This memo reports formation energy and volume per atom for 11 crystals that contain aluminium. All values come from MACE-MPA-0+D3(BJ) calculations in MACE 0.3.16. Whether all of these crystals can be made lies outside what these calculations show, and some of them exist only on paper.

```
crystal       structure  formation energy (eV/atom)  volume per atom (Å³)
AlGaInP3           C222                       -0.37                  22.0
TaAlPb2O6        P4/mmm                       -2.41                  12.5
AlInP2              R3m                       -0.35                  22.9
CaZrAl2O6         I-42m                       -3.28                   9.9
GaAl3As4             Cc                       -0.40                  22.8
ZnAl2GeO6         P-3m1                       -2.34                  10.4
Al3InSb3As          R3m                       -0.12                  28.5
AlN         zinc blende                       -1.54                  10.5
AlGa5N6              R3                       -0.79                  11.3
ScHf2AlO7            C2                       -3.53                  12.5
BaAl2B2O7           R32                       -3.01                  15.1
```

At -0.12 eV/atom, the formation energy of Al3InSb3As is the highest in the set. ScHf2AlO7 has the lowest, -3.53 eV/atom. The formation energy and the volume per atom mostly increase together across the table. ZnAl2GeO6 and ScHf2AlO7 go the other way. ZnAl2GeO6 has the higher formation energy, -2.34 eV/atom against -3.53 eV/atom, and still its volume per atom is smaller, 10.4 Å³ against 12.5 Å³. The tendency also fails for AlN relative to BaAl2B2O7. The formation energy of AlN is higher, at -1.54 eV/atom against -3.01 eV/atom, but its volume per atom is smaller, at 10.5 Å³ against 15.1 Å³.